## Calculated band gap, ionisation energy and electron affinity of films with (11-20) faces that contain germanium

Using SIESTA with PBE, band gap, ionisation energy and electron affinity were computed for 8 films with (11-20) faces that contain germanium, and these values make up the table below. Before these calculations, all structures were relaxed with a different method, PBEsol.

| crystal | crystal structure | film | band gap (eV) | ionisation energy (eV) | electron affinity (eV) |
|---|---|---|---|---|---|
| Si3Ge2C(11-20) | P3m1 | 3.6 Å | 0.5 | 4.8 | 4.247 |
| Ge3Pb(11-20) | P3m1 | 4.2 Å | 0.5 | 4.6 | 4.109 |
| SnGeSiC(11-20) | R3m | 3.7 Å | 0.8 | 4.8 | 3.940 |
| SiGeSn(11-20) | P3m1 | 8.3 Å, H-capped | 1.1 | 4.5 | 3.374 |
| SiGe(11-20) | R-3m | 7.9 Å, H-capped | 1.3 | 4.6 | 3.285 |
| GeSn(11-20) | P3m1 | 4.3 Å, H-capped | 1.7 | 4.9 | 3.211 |
| Si3Ge(11-20) | R3m | 3.9 Å, H-capped | 2.2 | 5.0 | 2.869 |
| SiGe2Sn(11-20) | R3m | 4.1 Å, H-capped | 2.0 | 4.9 | 2.868 |

As a rule, though not without exceptions, a larger electron affinity goes with a smaller band gap in this table. Against the tendency, Si3Ge(11-20) combines a larger electron affinity than SiGe2Sn(11-20) (2.869 eV against 2.868 eV) with a band gap that is larger (2.2 eV against 2.0 eV).